# Point defects in crystals that contain gadolinium: distance to the site's neighbours and change in volume per atom

Calculated distance to the site's neighbours and change in volume per atom of 10 point defects in crystals that contain gadolinium. Method MACE-MPA-0, program MACE.

| crystal | crystal structure | defect | mean distance to neighbours (Å) | change in volume (%) |
|---|---|---|---|---|
| GdVO4 | I4_1/amd | 16.7% Ge | 1.79 | -0.134 |
| La3GdPt4Bi4 | P-43m | Zn-doped, cell of 24 atoms | 3.03 | 0.852 |
| GdTaO4 | C2/c | N-doped, cell of 24 atoms | 1.87 | 0.339 |
| Gd2BiO2 | I4/mmm | 25% F | 2.39 | -1.230 |
| GdLuO3 | P3m1 | 16.7% Ca | 2.30 | 1.050 |
| Gd4TiSe4O4 | C2/m | 12.5% Cl | 3.17 | 0.444 |
| GdMgNi4 | F-43m | Cu-doped, cell of 24 atoms | 2.50 | 0.529 |
| GdSb | rock salt | 12.5% Mg | 3.23 | 0.310 |
| LaGd3O6 | Pm | P-doped, cell of 30 atoms | 3.02 | 5.322 |
| GdY5 | Amm2 | 25% Sc | 3.54 | -0.988 |

Of all entries, GdY5 with 25% Sc has the largest distance to the site's neighbours and GdVO4 with 16.7% Ge the smallest distance to the site's neighbours, with 3.54 Å and 1.79 Å. Here, knowing change in volume per atom says little about distance to the site's neighbours. Crystals that contain oxygen (6 of them) average 2.42 Å in distance to the site's neighbours, against 3.08 Å for the others.